The values in this table are phonon-limited resistivity at 300 K and formation energy for 12 crystals that contain niobium, calculated in the unnamed plane-wave code at the r2SCAN level.

| crystal | structure | resistivity from phonons at 300 K (μΩ cm) | formation energy (eV/atom) |
|---|---|---|---|
| Ta3NbN2 | P3m1 | 18.77 | −0.91 |
| Nb6CN2 | P-31m | 26.17 | −0.91 |
| TaNbN2 | P-6 | 15.68 | −1.35 |
| TiNb2AlC2 | P6_3/mmc | 20.93 | −0.80 |
| NbW2Si6 | C222 | 35.79 | −0.34 |
| NbV2Si6 | C222 | 42.49 | −0.46 |
| NbW2CN2 | P3m1 | 32.96 | −0.53 |
| Ta2NbCN2 | Pm | 27.06 | −1.03 |
| Zr3NbC4 | Cmmm | 20.03 | −0.99 |
| Nb2MoCN2 | P-6m2 | 38.60 | −0.76 |
| Nb3Au | Cmmm | 18.85 | −0.12 |
| Nb3Mo | Fm-3m | 11.51 | −0.06 |

Looking at the formation energy, the range runs from −1.35 eV/atom for TaNbN2 up to −0.06 eV/atom for Nb3Mo. In this table there is no clear relation between the phonon-limited resistivity at 300 K and the formation energy. The 3 crystals that contain tantalum have a mean formation energy of −1.10 eV/atom, while the rest average −0.55 eV/atom. Calculations of this kind do not tell us whether all of these crystals can actually be made, and some of them exist only on paper.